Calculated maximum atomic spin moments for crystals that contain caesium

The maximum atomic spin moments shown for these 7 crystals that contain caesium come from r2SCAN calculations run in VASP. The crystal structures were relaxed with PBE+U beforehand. No calculation is needed for the mean atomic mass, which the formula fixes.

| crystal | structure | max. spin moment of an atom (μB) | mean atomic mass (u) |
|---|---|---|---|
| Cs4Mn3CoF12 | R-3m | 4.60 | 49.2 |
| CsNb2FeO7 | Pmc2_1 | 4.05 | 44.2 |
| CsBaFeO3 | Cmce | 3.85 | 62.3 |
| CsTiFeF6 | Imma | 3.71 | 39.0 |
| Cs3KMn2F12 | P-4m2 | 2.82 | 43.1 |
| Cs2RbVF6 | P-1 | 1.85 | 51.6 |
| Cs2LaV2O7 | P-1 | 0.93 | 51.6 |

The maximum atomic spin moment ranges from 0.93 μB for Cs2LaV2O7 to 4.60 μB for Cs4Mn3CoF12. No clear link between the mean atomic mass and the maximum atomic spin moment appears in these data.